Computed minimum optical phonon frequency and formation energy across crystals of space group Fm-3m

This table gathers calculated values of minimum optical phonon frequency and formation energy for 9 crystals of space group Fm-3m. The calculations used PET-MAD-S 1.6 and were run in UPET 0.3.1.

| crystal | min. optical phonon at Γ (cm⁻¹) | formation energy (eV/atom) |
|---|---|---|
| K2PbClF6 | -110.1 | -2.0688 |
| K2PbBrF6 | -108.2 | -2.0863 |
| K2PbIF6 | -106.8 | -2.0750 |
| Y6ZnGaC2 | -59.9 | -0.5140 |
| K2SnI6 | -36.0 | -1.1260 |
| Cu3Bi | 63.7 | 0.3193 |
| LaAu3 | 63.9 | -0.6661 |
| AlRh7 | 103.1 | -0.2796 |
| LaMg3 | 164.2 | -0.1261 |

The formation energy and the minimum optical phonon frequency broadly rise together: where the formation energy is higher, the minimum optical phonon frequency is mostly higher. An exception appears for Cu3Bi and AlRh7, where Cu3Bi has the higher formation energy (0.3193 eV/atom against -0.2796 eV/atom) but a lower minimum optical phonon frequency (63.7 cm⁻¹ against 103.1 cm⁻¹). The series K2PbClF6 -110.1 cm⁻¹, K2PbBrF6 -108.2 cm⁻¹, K2PbIF6 -106.8 cm⁻¹ shows a minimum optical phonon frequency that increases at every step down the group. The 3 crystals that contain lead have a mean minimum optical phonon frequency of -108.4 cm⁻¹, compared with 49.8 cm⁻¹ for the rest.

Negative entries in the table of phonon frequencies stand for imaginary frequencies. Where they occur, the structure is not stable in the form considered.